All values in the table were calculated with LDA in CP2K and give the outward shift of the neighbours, maximum gap near the Fermi level and maximum shift of a host atom of 7 gallium vacancies.

```
crystal      crystal structure                                      defect  mean outward shift of neighbours (Å)  max. gap near the Fermi level (eV)  max. shift of a host atom (Å)
GaAlSb2                     Pm  Ga vacancy (site 1 of 3), cell of 23 atoms                                −0.243                                 0.3                            0.3
Ga3AlAs4                  P3m1  Ga vacancy (site 3 of 3), cell of 31 atoms                                −0.242                                 0.5                            0.3
Al2GaAsP2                 P3m1                Ga vacancy, cell of 23 atoms                                −0.227                                 0.9                            0.2
Ga5InAs4P2                  Pm  Ga vacancy (site 3 of 5), cell of 23 atoms                                −0.223                                 0.3                            0.3
AlGa5Sb2As4                 Cm  Ga vacancy (site 4 of 5), cell of 23 atoms                                −0.178                                 0.3                            0.2
Ga2AsP                   P-4m2  Ga vacancy (next to 4 P), cell of 31 atoms                                −0.161                                 0.9                            0.2
GaInS2                   P-6m2                Ga vacancy, cell of 31 atoms                                 0.127                                 0.3                            1.1
```

In the table, the largest outward shift of the neighbours belongs to the Ga vacancy in GaInS2 (0.127 Å) and the smallest outward shift of the neighbours to the Ga vacancy in GaAlSb2 (−0.243 Å). The outward shift of the neighbours and the maximum gap near the Fermi level show no clear relation in this table. For the Ga vacancy in Al2GaAsP2 and the Ga vacancy in Ga5InAs4P2, the outward shift of the neighbours is almost the same (−0.227 Å, −0.223 Å), while the maximum gap near the Fermi level differs clearly (0.9 eV, 0.3 eV).